**Table of band gap and effective hole mass for crystals that contain magnesium**

In this exercise we work with 12 crystals that contain magnesium, whose band gap and effective hole mass were computed at the mBJ level in VASP 6.6.1. These values were computed on structures relaxed beforehand with r2SCAN.

```
crystal              band gap (eV)  hole mass (mₑ)
Mg2Cd2TeSeS2 (Amm2)          2.370             0.6
MgZn6CdO8 (Cm)               2.601             1.2
Mg4ZnHgO6 (P-3m1)            1.996             1.8
MgSc4ZnSe8 (F-43m)           1.439             0.5
Mg2GeSnO6 (R3)               5.117             2.2
Mg4CdS5 (R3m)                3.639             0.8
Mg2SiGeO6 (Cm)               5.652             3.6
MgZnS2 (Cm)                  4.400             0.8
Mg2Hg2SeS3 (P3m1)            1.524             0.5
Mg3Zn2CdS6 (Pm)              3.677             0.8
Mg2ZnCd2Te5 (R3m)            2.091             0.4
MgCdHgSe3 (P3m1)             1.253             0.3
```

If the rows are compared pairwise, the one with the larger band gap usually also has the larger effective hole mass. Mg4CdS5 runs against this trend. Its band gap is larger than that of Mg4ZnHgO6 (3.639 eV against 1.996 eV), yet its effective hole mass is smaller (0.8 mₑ against 1.8 mₑ).